Computed values of distance to the site's neighbours, change in volume per atom and density of states near the Fermi level in point defects in crystals that contain tungsten

SIESTA 5.4.2 was used with LDA to calculate distance to the site's neighbours, change in volume per atom and density of states near the Fermi level. The calculations cover 9 point defects in crystals that contain tungsten. The table below gives the results.

| crystal | crystal structure | defect | mean distance to neighbours (Å) | change in volume (%) | DOS within 0.4 eV of the Fermi level (states/eV per atom) |
|---|---|---|---|---|---|
| ZrWSb2Cl2 | P-6m2 | 25% Se | 2.60 | 1.6 | 0.59 |
| RuWO5 | Amm2 | 10% F | 2.11 | 1.4 | 0.22 |
| NbW3SeS7 | P3m1 | 4.76% Sb | 2.79 | 1.2 | 0.33 |
| TiW7 | Cmmm | 14.3% Ta | 2.75 | 1.1 | 0.65 |
| Ru3WO8 | R-3 | 6.25% F | 2.06 | 0.8 | 0.56 |
| NbW3S8 | Imm2 | 12.5% Cl | 2.45 | 0.7 | 0.02 |
| W4Te5S3 | Pm | 12.5% Ta | 2.72 | 0.5 | 0.35 |
| WMoTe4 | P2_1/m | 6.25% Sb | 2.80 | -0.7 | 0.32 |
| HfTaW2Se8 | P-6m2 | 12.5% P | 2.61 | -2.7 | 0.39 |

Of all crystals in the table, TiW7 with 14.3% Ta has the highest density of states near the Fermi level, with 0.65 states/eV per atom. NbW3S8 with 12.5% Cl has the lowest, with 0.02 states/eV per atom. In this table, the change in volume per atom and the density of states near the Fermi level show no clear relation.